Crystals of space group P3m1 that contain chlorine compared by band gap and lattice parameter a

Below are the band gap and lattice parameter a of 9 crystals of space group P3m1 that contain chlorine. They come from PBEsol calculations in the unnamed plane-wave code. Unlike the other columns, the mean atomic mass needs no calculation. The formula gives it. The results do not establish that all these crystals can be prepared. A number of them are known only in theory.

```
crystal,mean atomic mass (u),band gap (eV),a (Å)
Li2TaNbN2Cl2,48,0.00,3.0494
CuAgCl2,61,0.32,3.7953
LiCuBrCl,46,1.27,3.8722
Cu2ICl,72,0.45,3.9892
Li2BrCl,32,5.03,4.0085
GeSbCl,77,0.00,4.0836
InAgAsCl,83,0.27,4.2648
SnSbCl,92,0.00,4.3017
PbSbCl,121,0.00,4.5385
```

On average, the band gap is 2.10 eV for the 3 crystals that contain lithium. For the rest, it is 0.17 eV. The mean atomic mass largely runs against the band gap. Crystals with a larger band gap mostly show a lower mean atomic mass. InAgAsCl and Li2TaNbN2Cl2 go against this trend. The band gap of InAgAsCl is larger (0.27 eV against 0.00 eV). Yet its mean atomic mass is higher: 83 u against 48 u.